The following 7 crystals that contain yttrium were calculated with optB86b-vdW. The program was VASP 6.6.1. The table shows their Fermi velocity, mean nearest-neighbour distance and density. The mean atomic mass is not a result of the calculations. It follows directly from the formula.

| crystal | structure | mean Fermi velocity (×10⁵ m/s) | mean nearest-neighbour distance (Å) | mean atomic mass (u) | density (g/cm³) |
|---|---|---|---|---|---|
| YZrN2 | R-3m | 8.173 | 2.326 | 52.0 | 6.62 |
| YBi | rock salt | 7.225 | 3.140 | 148.9 | 7.99 |
| YSn3 | Cu3Au type | 7.000 | 3.313 | 111.3 | 7.19 |
| YCu | CsCl type | 5.794 | 2.985 | 76.2 | 6.18 |
| YHF | half-Heusler | 4.373 | 2.330 | 36.3 | 4.64 |
| YZn | CsCl type | 2.940 | 3.069 | 77.1 | 5.76 |
| YMg | CsCl type | 2.925 | 3.265 | 56.6 | 3.51 |

Among these crystals, the density of YBi is highest, namely 7.99 g/cm³. That of YMg is lowest, namely 3.51 g/cm³. On the whole, the Fermi velocity is higher where the density is higher. This is a tendency, not a law. YBi is an exception. Its density is higher than that of YZrN2 (7.99 g/cm³ against 6.62 g/cm³). Yet its Fermi velocity, 7.225 ×10⁵ m/s, is lower than that of YZrN2, 8.173 ×10⁵ m/s.